For 19 crystals of the NiAs type, we calculate the Fermi velocity, mean nearest-neighbour distance and lattice parameter c with PBEsol, running the calculations in GPAW 26.7.0, and collect the results in the table below.

| crystal | mean Fermi velocity (×10⁵ m/s) | mean nearest-neighbour distance (Å) | c (Å) |
|---|---|---|---|
| InGe | 10.0 | 2.87 | 6.1421 |
| NiSi | 7.2 | 2.34 | 4.7516 |
| VS | 3.7 | 2.36 | 6.0752 |
| InBi | 8.5 | 3.12 | 7.9375 |
| PtB | 5.6 | 2.08 | 3.6595 |
| CoAs | 4.8 | 2.38 | 4.9573 |
| LaTe | 3.8 | 3.22 | 8.0252 |
| NiB | 3.9 | 1.92 | 3.4588 |
| LuTe | 4.1 | 2.99 | 7.6338 |
| TaP | 3.8 | 2.52 | 6.7024 |
| TaGe | 5.3 | 2.70 | 8.2091 |
| BP | 10.5 | 2.16 | 5.0517 |
| CoPd | 3.3 | 2.60 | 8.4304 |
| TiSb | 2.5 | 2.77 | 6.2081 |
| CoB | 5.2 | 1.96 | 3.7511 |
| PtSi | 8.8 | 2.52 | 5.2765 |
| ScAs | 5.0 | 2.74 | 6.5419 |
| VN | 2.7 | 2.05 | 5.2783 |
| CdAu | 11.1 | 2.77 | 5.4351 |

Crystals with a larger mean nearest-neighbour distance mostly have a larger lattice parameter c as well. With a mean nearest-neighbour distance of 2.87 Å, InGe outranks CoPd at 2.60 Å. Its lattice parameter c, however, comes out smaller: 6.1421 Å for InGe against 8.4304 Å for CoPd. Between NiB, at 1.92 Å, and LaTe, at 3.22 Å, lie the mean nearest-neighbour distances of all the other crystals.